Here are 8 crystals of space group Cmcm that contain selenium. Their band gap and mean nearest-neighbour distance were calculated with r2SCAN+D3(BJ) in VASP. Mean atomic masses are from the formulas, not from the runs.

| crystal | band gap (eV) | mean nearest-neighbour distance (Å) | mean atomic mass (u) |
|---|---|---|---|
| LiNbSe2O7 | 2.748 | 1.80 | 34 |
| NaNbSe2O7 | 2.825 | 1.81 | 35 |
| NbCuSe2O7 | 0.295 | 1.80 | 39 |
| NbAgSe2O7 | 1.739 | 1.82 | 43 |
| CuSe | 0.000 | 2.34 | 71 |
| TiSe5 | 0.000 | 2.49 | 74 |
| CuBiSeCl2 | 0.871 | 2.61 | 84 |
| TaSe5 | 0.000 | 2.52 | 96 |

Mean band gap: 1.902 eV for the 4 crystals that contain niobium, 0.218 eV for the others. The mean atomic mass and the band gap tend to move in opposite directions: higher mean atomic mass, smaller band gap. An exception: CuBiSeCl2 has a higher mean atomic mass than CuSe (84 u, 71 u), and still its band gap is larger (0.871 eV, 0.000 eV).